## Table of densities for crystals of space group P6/mmm

Below are 8 crystals of space group P6/mmm with their densities. The values come from calculations with PBEsol, run in GPAW 26.7.0. The mean atomic mass needs no calculation. The formula alone fixes it.

| crystal | mean atomic mass (u) | density (g/cm³) |
|---|---|---|
| RbAu5 | 178.4 | 13.71 |
| LaAu2 | 177.6 | 12.65 |
| PtGe2 | 113.4 | 11.32 |
| La2Al3Ga3Pt4 | 112.4 | 10.22 |
| LuYCo6B4 | 55.1 | 8.75 |
| ScCo3B2 | 40.6 | 6.75 |
| YGa2 | 76.1 | 6.22 |
| ScP2 | 35.6 | 3.66 |

- The density is highest for RbAu5 (13.71 g/cm³) and lowest for ScP2 (3.66 g/cm³).
- A higher density goes with a higher mean atomic mass in most cases here.
- One exception is LuYCo6B4 against YGa2. LuYCo6B4 has the higher density (8.75 g/cm³ against 6.22 g/cm³), but its mean atomic mass is lower: 55.1 u against 76.1 u.
- Although its atoms are heavier, YGa2 is less dense than LuYCo6B4. The volume per atom decides this. It is 20.309 Å³ for YGa2 and 10.453 Å³ for LuYCo6B4. Density equals mean atomic mass over volume per atom.